**Table of ionisation energy and band gap for films that contain selenium**

Calculated ionisation energy and band gap (method PW91, code SIESTA 5.4.2) are tabulated for 6 films that contain selenium. Before these calculations, all structures were relaxed with PBEsol.

| crystal | crystal structure | film | ionisation energy (eV) | band gap (eV) |
|---|---|---|---|---|
| LiAsSe2(010) | Cc | 8.1 Å | 5.3 | 0.750 |
| Sn2SeS3(110) | Imm2 | 10.5 Å | 5.7 | 0.648 |
| Pb3Se2C3O7(010) | – | 8 Å, Se at the surface | 5.0 | 1.697 |
| OsSe2(001) | Pa-3 | 8.9 Å | 4.8 | 0.264 |
| PtTeSe(11-20) | P3m1 | 3.9 Å | 4.3 | 0.179 |
| Cd5SeS4(11-20) | R3m | 8.3 Å | 5.9 | 1.833 |

The ionisation energy follows the band gap in most cases: a larger band gap, a higher ionisation energy. Pb3Se2C3O7(010) and Sn2SeS3(110) do not follow this: Pb3Se2C3O7(010) has the larger band gap (1.697 eV against 0.648 eV), but its ionisation energy is lower (5.0 eV against 5.7 eV). In the table, PtTeSe(11-20) has the lowest ionisation energy, 4.3 eV, and Cd5SeS4(11-20) the highest, 5.9 eV.